This table holds calculated elastic constant C11, formation energy and density for 8 crystals of three elements. I ran the calculations in SevenNet at the SevenNet-l3i5 level.

```
crystal       structure  C11 (GPa)  formation energy (eV/atom)  density (g/cm³)
PtIrSi     half-Heusler        295                      -0.641             14.9
Lu4Ti3O12           R-3        337                      -3.350              8.0
ErTaO4            I-4m2        330                      -3.227              7.7
Eu2TeSe            R-3m         56                      -1.843              6.5
BePbS2             R-3m         43                      -0.353              6.3
MgNi2Si        P6_3/mmc        221                      -0.468              5.3
YPO4           I4_1/amd        239                      -3.025              4.1
Li2VSe2           P-4m2         44                      -0.840              3.5
```

The elastic constant C11 of Lu4Ti3O12, 337 GPa, is the highest in the table, and that of BePbS2, 43 GPa, is the lowest. I find that a higher elastic constant C11 usually goes with a lower formation energy here. The tendency does not hold for PtIrSi and Eu2TeSe. The elastic constant C11 of PtIrSi is higher (295 GPa against 56 GPa), but its formation energy (-0.641 eV/atom) is higher than that of Eu2TeSe (-1.843 eV/atom). MgNi2Si and Li2VSe2 also go against the tendency: MgNi2Si has the higher elastic constant C11 (221 GPa against 44 GPa), yet its formation energy is higher than that of Li2VSe2 (-0.468 eV/atom against -0.840 eV/atom). Averaged over the 3 crystals that contain oxygen, the elastic constant C11 is 302 GPa. For the rest it is 132 GPa.